This table gives calculated values of electron affinity, band gap and ionisation energy for 8 films with (11-20) faces that contain nitrogen. The calculations were done with HSE06 in VASP. A separate method, PBEsol, was used to relax the crystal structures before these calculations were run.

```
crystal,crystal structure,film,electron affinity (eV),band gap (eV),ionisation energy (eV)
Ga4AsPN2(11-20),–,"7 Å, P at the surface",4.130,1.35,5.5
In20As3P15N2(11-20),–,"10 Å, N at the surface",4.001,1.47,5.5
Al5Ga2In3N10(11-20),–,"8 Å, Ga at the surface",3.869,2.47,6.3
Al3P2N(11-20),P3m1,7.2 Å,3.689,2.33,6.0
Li2SnN2(11-20),P-3m1,6.5 Å,3.200,1.88,5.1
NaSnN(11-20),P6_3mc,10.0 Å,2.561,1.32,3.9
AlN(11-20),wurtzite,9.3 Å,2.456,4.24,6.7
YScAlN3(11-20),P3m1,6.4 Å,1.724,2.23,4.0
```

As a rule, crystals with a larger band gap also have a higher ionisation energy, though there are exceptions. Not every pair follows this. The ionisation energy of YScAlN3(11-20) (4.0 eV) is lower than that of Ga4AsPN2(11-20) (5.5 eV), even though YScAlN3(11-20) has a larger band gap, 2.23 eV against 1.35 eV. The 4 crystals that contain aluminium have a mean band gap of 2.82 eV, while the rest have a mean of 1.50 eV.